For each of 12 crystals that contain bismuth, the file records the elastic constant C12 and volume per atom as calculated with LDA using CP2K.

```
crystal           C12 (GPa)  volume per atom (Å³)
Cd2BiSbO6 (R3)       137.75                13.502
CoBi (NiAs type)      87.45                17.872
BiIO (P4/nmm)         46.25                23.771
Bi2O3 (Fd-3m)         43.77                16.979
Sc3BBi (Pm-3m)        30.64                19.131
BiSb3Se6 (R3m)        28.33                25.990
Bi3SbSe6 (R3m)        27.90                26.824
BiAsTe2S (R3m)        24.57                27.176
Bi2Te2Se (R3m)        24.15                30.973
Bi2SbTe3 (P3m1)       23.71                32.400
GeBi2I2 (R-3m)        20.48                32.506
YBi (rock salt)       16.33                29.241
```

Of the crystals listed, YBi has the lowest elastic constant C12 (16.33 GPa) and Cd2BiSbO6 the highest (137.75 GPa). On the whole, volume per atom and elastic constant C12 move in opposite directions: where the volume per atom is larger, the elastic constant C12 tends to be lower. One counter-example is Bi2SbTe3, whose volume per atom of 32.400 Å³ is larger than the 29.241 Å³ of YBi. Even so, its elastic constant C12 is higher, at 23.71 GPa compared with 16.33 GPa. Splitting the table, the 3 crystals that contain oxygen average 75.92 GPa in elastic constant C12, and the remainder 31.51 GPa. LDA usually gives volumes slightly smaller than measured, and so densities slightly too high.